Calculated maximum shift of a host atom and defect formation energy for zinc vacancies

Below are maximum shift of a host atom and defect formation energy for 11 zinc vacancies. Every value is a calculated result. The calculations used MACE-MPA-0 and were run in MACE.

\begin{tabular}{lrrrr}
\hline
crystal & crystal structure & defect & max. shift of a host atom (Å) & defect formation energy (eV) \\
\hline
Mn2ZnSe4 & spinel & Zn vacancy, cell of 27 atoms & 0.08 & 0.88 \\
ZnGa2O4 & spinel & Zn vacancy, cell of 27 atoms & 0.09 & 6.17 \\
ZnS & P6\_3mc & Zn vacancy (site 1 of 2), −1.5\% biaxial strain in the (0001) plane, cell of 31 atoms & 0.10 & 3.44 \\
ZnCdSeS & P3m1 & Zn vacancy, −1.5\% biaxial strain in the (0001) plane, cell of 35 atoms & 0.16 & 2.01 \\
Y3ZnTlP4 & P-43m & Zn vacancy, cell of 35 atoms & 0.18 & 1.28 \\
Mg2Zn5O7 & R3m & Zn vacancy (site 3 of 5), cell of 41 atoms & 0.26 & 4.69 \\
Zn5Cd2O7 & R3m & Zn vacancy (site 3 of 5), cell of 41 atoms & 0.27 & 4.93 \\
ThZn4 & I4/mmm & Zn vacancy (5-fold site), −1.5\% biaxial strain in the (001) plane, cell of 24 atoms & 0.29 & 0.78 \\
Zn3Cd3SeS5 & Cm & Zn vacancy (site 1 of 3), cell of 23 atoms & 0.41 & 2.82 \\
ZnCdO2 & P3m1 & Zn vacancy (site 3 of 3), cell of 35 atoms & 0.42 & 4.70 \\
Zn2CdO3 & P6\_3mc & Zn vacancy (site 2 of 2), cell of 35 atoms & 0.49 & 4.57 \\
\hline
\end{tabular}

The maximum shift of a host atom is largest for the Zn vacancy in Zn2CdO3 (0.49 Å) and smallest for the Zn vacancy in Mn2ZnSe4 (0.08 Å). In this table, the maximum shift of a host atom and the defect formation energy show no clear relation. Averaged over the 5 crystals that contain cadmium, the maximum shift of a host atom is 0.35 Å. Averaged over the others, it is 0.17 Å. Each defect is neutral. Its energy is computed for exchange of atoms with the pure elements.